What follows is a table of 6 films with (10-10) faces together with their ionisation energy and electron affinity, each value calculated with PBE+rVV10L in VASP 6.6.1. These calculations start from structures relaxed in a preceding step with PBEsol.

```
crystal,crystal structure,film,ionisation energy (eV),electron affinity (eV)
Mg2ZnO3(10-10),P-3m1,10.4 Å,4.01,3.986
ZnO(10-10),wurtzite,11.2 Å,5.80,4.934
SiC(10-10),NiAs type,4.9 Å,5.84,5.769
ZnS(10-10),P6_3mc,10.9 Å,5.14,4.101
InP(10-10),wurtzite,14.4 Å,5.14,4.184
ScGa2InO6(10-10),P-3m1,5.7 Å,6.69,4.570
```

Of the crystals in the table, SiC(10-10) has the largest electron affinity, at 5.769 eV, and Mg2ZnO3(10-10) the smallest electron affinity, at 3.986 eV. Across the table, crystals with a higher ionisation energy mostly have a larger electron affinity as well, although the link is not strict. One exception is ScGa2InO6(10-10) compared with ZnO(10-10). Although the ionisation energy of ScGa2InO6(10-10) is higher, at 6.69 eV against 5.80 eV, its electron affinity of 4.570 eV is smaller than the 4.934 eV of ZnO(10-10).